The table below collects the calculated band gaps of 6 crystals of space group P1, obtained with optB86b-vdW in VASP 6.6.1. Before these calculations, the structures were relaxed with another method, PBEsol. Mean atomic masses are taken from the formula rather than from the calculations.

| crystal | mean atomic mass (u) | band gap (eV) |
|---|---|---|
| In4Te3S3 | 93.83 | 0.902 |
| GePbSeS3 | 75.83 | 0.670 |
| LiZnPTeSe3 | 66.83 | 1.130 |
| GeSnSeS3 | 61.08 | 1.748 |
| SiGeSeS3 | 45.98 | 1.910 |
| Mg4SiGeSn2N8 | 34.21 | 2.109 |

Across the table, the band gap is largest for Mg4SiGeSn2N8 (2.109 eV) and smallest for GePbSeS3 (0.670 eV). Crystals with a higher mean atomic mass mostly have a smaller band gap. An exception appears with In4Te3S3 and GePbSeS3. Although In4Te3S3 has the higher mean atomic mass (93.83 u against 75.83 u), its band gap of 0.902 eV is larger than the 0.670 eV of GePbSeS3.